### Band gap and volume per atom of crystals of space group P4/nmm that contain bismuth

Calculations with PBE+D3(BJ) in the unnamed plane-wave code give the band gap and volume per atom of the 8 crystals of space group P4/nmm that contain bismuth shown in the table. The mean atomic mass follows from the formula alone and is not computed.

| crystal | mean atomic mass (u) | band gap (eV) | volume per atom (Å³) |
|---|---|---|---|
| InBi | 162 | 0.00 | 29.5 |
| LaBiTe2O | 124 | 0.52 | 28.7 |
| GaBi | 139 | 0.00 | 25.9 |
| LaBiSe2O | 104 | 0.74 | 24.7 |
| LaBiS2O | 86 | 0.88 | 22.5 |
| Bi2S2O | 100 | 0.89 | 21.6 |
| CaBiS2F | 66 | 0.80 | 21.2 |
| LuBiS2O | 93 | 0.85 | 20.7 |

At one end of the volume per atom range stands InBi with 29.5 Å³. At the other end stands LuBiS2O with 20.7 Å³. A larger volume per atom mostly goes with a higher mean atomic mass in this table. The trend does not hold for every pair. LaBiTe2O has the larger volume per atom (28.7 Å³ against 25.9 Å³), yet its mean atomic mass is lower than that of GaBi (124 u against 139 u). Split the table into the 4 crystals that contain sulfur and the rest. The mean volume per atom is 21.5 Å³ for the first group and 27.2 Å³ for the second. Whether every crystal in the list can be made is not decided by such calculations. Some of them are purely hypothetical.